# Computed mean nearest-neighbour distance and transverse speed of sound across crystals that contain phosphorus

This table contains 10 crystals that contain phosphorus and their mean nearest-neighbour distance and transverse speed of sound, each calculated with PBE+D4 in CP2K 2026.2.

| crystal | structure | mean nearest-neighbour distance (Å) | transverse speed of sound (km/s) |
|---|---|---|---|
| InBPN | P3m1 | 1.82 | 3.84 |
| GaBP2 | R3m | 2.06 | 4.70 |
| Al3AsP2 | I-4m2 | 2.38 | 4.02 |
| Al3SbAsP | Cm | 2.43 | 3.30 |
| Al2SbP | P-4m2 | 2.47 | 3.27 |
| AlIn2AsP2 | P3m1 | 2.50 | 2.78 |
| GaP | rock salt | 2.55 | 2.75 |
| InP | wurtzite | 2.56 | 2.56 |
| NaCaIn3P4 | P-43m | 2.66 | 2.20 |
| NaSrIn3P4 | P-43m | 2.66 | 1.74 |

In most cases, a higher transverse speed of sound goes with a smaller mean nearest-neighbour distance. The tendency does not hold for GaBP2 and InBPN. Although GaBP2 has the higher transverse speed of sound, 4.70 km/s compared with 3.84 km/s, its mean nearest-neighbour distance of 2.06 Å is larger than the 1.82 Å of InBPN. Averaged over the 5 crystals that contain indium, the transverse speed of sound is 2.62 km/s, against 3.61 km/s for the rest. The transverse speed of sound ranges from 1.74 km/s for NaSrIn3P4 to 4.70 km/s for GaBP2.

The results do not indicate which of these crystals can actually be made. Some of them have so far only been proposed on paper.